The effective electron mass and formation energy of 6 crystals of space group Fmm2 that contain nitrogen have been calculated with r2SCAN, using VASP 6.6.1. The results are collected in the following table. Unlike the other columns, the mean atomic mass follows directly from the formula.

| crystal | electron mass (mₑ) | formation energy (eV/atom) | mean atomic mass (u) |
|---|---|---|---|
| Na4PC4N3 | 1.579 | −0.09 | 17.75 |
| Al8SbAs4PN2 | 0.167 | −0.56 | 43.52 |
| Sc4AlGaIn2N8 | 0.733 | −1.21 | 38.64 |
| Sc7AlN8 | 0.454 | −1.98 | 28.36 |
| La3GeN3O2 | 0.905 | −2.08 | 62.60 |
| Y3GeN3O2 | 0.733 | −2.13 | 45.93 |

No clear relation between the mean atomic mass and the effective electron mass is seen in this table. The largest effective electron mass in the table is found for Na4PC4N3 (1.579 mₑ), the smallest for Al8SbAs4PN2 (0.167 mₑ). The 3 crystals that contain aluminium have a mean effective electron mass of 0.451 mₑ. For the others, the mean is 1.072 mₑ.